The table lists the band gap and formation energy of 8 crystals of space group R3m that contain zinc, calculated with PBE+D4 in CP2K.

<table>
<tr><th>crystal</th><th>band gap (eV)</th><th>formation energy (eV/atom)</th></tr>
<tr><td>MgZn3CdTe5</td><td>0.92</td><td>−0.463</td></tr>
<tr><td>MgZn3CdS5</td><td>1.65</td><td>−0.973</td></tr>
<tr><td>MgZnO2</td><td>1.51</td><td>−2.029</td></tr>
<tr><td>MgZnSe2</td><td>1.54</td><td>−0.920</td></tr>
<tr><td>Mg4ZnCd3Te8</td><td>1.17</td><td>−0.646</td></tr>
<tr><td>ZnSiN2</td><td>0.92</td><td>−0.634</td></tr>
<tr><td>Li2Zn</td><td>0.00</td><td>−0.019</td></tr>
<tr><td>Mg4Zn3CdTe8</td><td>1.18</td><td>−0.652</td></tr>
</table>

In most cases, the crystals with the larger band gap have the lower formation energy. MgZn3CdS5 and MgZnO2 run against this tendency. MgZn3CdS5 has the larger band gap of the two (1.65 eV against 1.51 eV), yet its formation energy is higher (−0.973 eV/atom against −2.029 eV/atom). MgZnO2 and MgZnSe2 match closely in band gap (1.51 eV, 1.54 eV) but not in formation energy (−2.029 eV/atom, −0.920 eV/atom).